Calculated ionisation energy, band gap and electron affinity of films that contain gallium

The 8 films that contain gallium considered here were each calculated with LDA, using GPAW 26.7.0, and their ionisation energy, band gap and electron affinity are collected in the table. Prior to these calculations, all structures were relaxed with PBEsol.

```
crystal,crystal structure,film,ionisation energy (eV),band gap (eV),electron affinity (eV)
Ga2O3(100),C2/m,17.9 Å,7.38,2.2,5.217
CsGaSe3(010),P2_1/c,6.4 Å,4.53,1.9,2.613
ZnGa2TeS3(101),–,"9 Å, Te at the surface",5.61,1.4,4.196
Ga2InP3(100),Imm2,7.9 Å,5.45,1.2,4.223
GaInSb2(11-20),–,"9 Å, Sb at the surface",4.84,0.9,3.901
Ga2AsP(010),Cm,5.9 Å,5.67,0.9,4.808
GaIn2Sb3(100),I-4m2,4.5 Å,4.79,0.8,4.039
GaAlAs2(110),Pmn2_1,7.2 Å,4.55,0.6,3.975
```

In the majority of cases, the crystals of larger electron affinity are also those of higher ionisation energy. One departure from the trend concerns Ga2InP3(100) and ZnGa2TeS3(101). With 4.223 eV against 4.196 eV, Ga2InP3(100) has the larger electron affinity, but its ionisation energy (5.45 eV) is lower than that of ZnGa2TeS3(101) (5.61 eV). Of all entries, Ga2O3(100) has the highest ionisation energy and CsGaSe3(010) the lowest ionisation energy, at 7.38 eV and 4.53 eV respectively.